The following table gathers 9 films that contain tin. For each of them, the band gap and ionisation energy were obtained by calculation with WC in SIESTA.

```
crystal,crystal structure,film,band gap (eV),ionisation energy (eV)
Ba2SnO4(001),I4/mmm,6.7 Å,2.7,3.29
SiGe2Sn(11-20),R3m,"4.1 Å, H-capped",1.9,4.96
SnSiO4(010),Cmmm,6.4 Å,1.4,7.64
SnS2(110),I-42d,11.7 Å,1.4,6.34
Si3Sn(100),Pmn2_1,"8.1 Å, H-capped",1.1,4.65
Sn2Sb2Se5(010),Cm,5.9 Å,1.1,4.72
SnS(110),Pnma,3.8 Å,0.9,5.08
CdSn2Te3(10-10),P-3m1,7.8 Å,0.5,4.56
SnPbSeS(11-20),R3m,10.5 Å,0.4,4.29
```

For the crystals at hand, the band gap does not follow the ionisation energy in any recognisable way. The highest ionisation energy in the table belongs to SnSiO4(010) (7.64 eV), the lowest to Ba2SnO4(001) (3.29 eV).